### Results for crystals that contain antimony: longitudinal speed of sound, mean nearest-neighbour distance and Debye temperature

The longitudinal speed of sound, mean nearest-neighbour distance and Debye temperature given here for 9 crystals that contain antimony were obtained by calculation, with PBE as the method and VASP as the code.

| crystal | longitudinal speed of sound (km/s) | mean nearest-neighbour distance (Å) | elastic Debye temperature (K) |
|---|---|---|---|
| Sb7As (R3m) | 3.2 | 2.85 | 193.9 |
| GaIn3Sb4 (P-43m) | 3.5 | 2.78 | 199.6 |
| ScPtSb (half-Heusler) | 4.5 | 2.77 | 287.9 |
| InAlSb2 (P3m1) | 3.9 | 2.74 | 225.6 |
| RhSb3 (Im-3) | 4.6 | 2.64 | 294.3 |
| Al4Sb2AsP (Pm) | 5.4 | 2.49 | 345.2 |
| K2BiSbO6 (R3) | 4.3 | 2.17 | 300.7 |
| BaNbSbO6 (P312) | 5.1 | 2.09 | 346.9 |
| TaSbO5 (Cmcm) | 6.7 | 1.91 | 472.6 |

Across the table, crystals with a higher Debye temperature mostly have a higher longitudinal speed of sound as well, although the link is not strict. Not every pair fits the tendency. The Debye temperature of K2BiSbO6 (300.7 K) is higher than that of ScPtSb (287.9 K), but the longitudinal speed of sound of K2BiSbO6, 4.3 km/s, is lower than the 4.5 km/s found for ScPtSb. Averaged over the 3 crystals that contain oxygen, the longitudinal speed of sound is 5.4 km/s. For the rest of the table the mean is 4.2 km/s. Of the crystals in the table, TaSbO5 has the highest longitudinal speed of sound, at 6.7 km/s, and Sb7As the lowest longitudinal speed of sound, at 3.2 km/s.